## Films that contain gallium: ionisation energy and band gap

The following ionisation energy and band gap values were obtained from VASP calculations with PBE. The set comprised 11 films that contain gallium. The crystal structures had been relaxed with PBEsol beforehand.

| crystal | crystal structure | film | ionisation energy (eV) | band gap (eV) |
|---|---|---|---|---|
| AlGa4Sb5(11-20) | R3m | 8.7 Å | 4.55 | 0.582 |
| GaInAs2(11-20) | R3m | 10.4 Å | 4.87 | 0.788 |
| GaInSb2(11-20) | P3m1 | 8.9 Å | 4.74 | 0.930 |
| GaP(110) | – | 10 Å, P at the surface | 5.31 | 0.944 |
| GaAs(10-10) | wurtzite | 10.4 Å | 4.87 | 0.982 |
| GaIn2As3(100) | I-4m2 | 4.2 Å | 5.02 | 1.146 |
| ScGaN2(11-20) | R3m | 9.9 Å | 4.20 | 1.669 |
| Al2GaAs3(100) | Imm2 | 4.0 Å | 5.47 | 1.771 |
| GaCuSe2(110) | I-42d | 3.9 Å | 5.55 | 1.878 |
| LaGaO3(100) | Pnma | 5.5 Å | 5.35 | 2.812 |
| Al3GaO6(11-20) | R-3 | 7.3 Å | 7.25 | 3.058 |

The upper end of the ionisation energy range was 7.25 eV, for Al3GaO6(11-20). The lower end was 4.20 eV, for ScGaN2(11-20). As a rule, where the ionisation energy was higher, the band gap was larger too. Against the tendency, GaInAs2(11-20) shows a higher ionisation energy than ScGaN2(11-20) (4.87 eV vs. 4.20 eV), while its band gap is smaller (0.788 eV vs. 1.669 eV). Averaged over the 3 crystals that contain aluminium, the ionisation energy was 5.76 eV. For the rest it was 4.99 eV.